Table entries give the minimum direct gap, mean nearest-neighbour distance and density for 12 crystals of space group Pmmm. These values come from r2SCAN calculations carried out in the unnamed plane-wave code. The mean atomic mass requires no calculation of the crystal. It is fixed by the composition.

```
crystal      minimum direct gap (eV)  mean nearest-neighbour distance (Å)  density (g/cm³)  mean atomic mass (u)
Sc3AlN4                        0.699                               2.1634             4.24                    27
TiGe3O8                        1.825                               1.8891             5.67                    33
Ge3SnO8                        1.952                               1.8999             6.41                    39
Y3Sc4GaN8                      0.559                               2.2683             5.23                    39
GeSn3O8                        1.589                               1.9888             6.75                    46
ZrHfSn2O8                      2.726                               2.0750             7.07                    53
BaSrZrHfO6                     4.054                               2.2476             6.80                    59
Ca3GeSe4                       1.624                               2.9153             4.16                    64
Ca3SnSe4                       1.637                               2.9741             4.32                    69
Sn2Pb2N3F3                     0.363                               2.2460             8.51                    75
Ca3PbSe4                       2.382                               2.9778             4.92                    80
Cs2Pb2I3Br3                    1.642                               3.2824             4.65                   130
```

The mean nearest-neighbour distance ranges from 1.8891 Å for TiGe3O8 to 3.2824 Å for Cs2Pb2I3Br3. The mean nearest-neighbour distance and the mean atomic mass tend to increase together. Sc3AlN4 and Ge3SnO8 run against this tendency. Sc3AlN4 has the larger mean nearest-neighbour distance (2.1634 Å against 1.8999 Å), yet its mean atomic mass is lower (27 u against 39 u). Down the group, the mean nearest-neighbour distance rises at each step: Ca3GeSe4 2.9153 Å, Ca3SnSe4 2.9741 Å, Ca3PbSe4 2.9778 Å.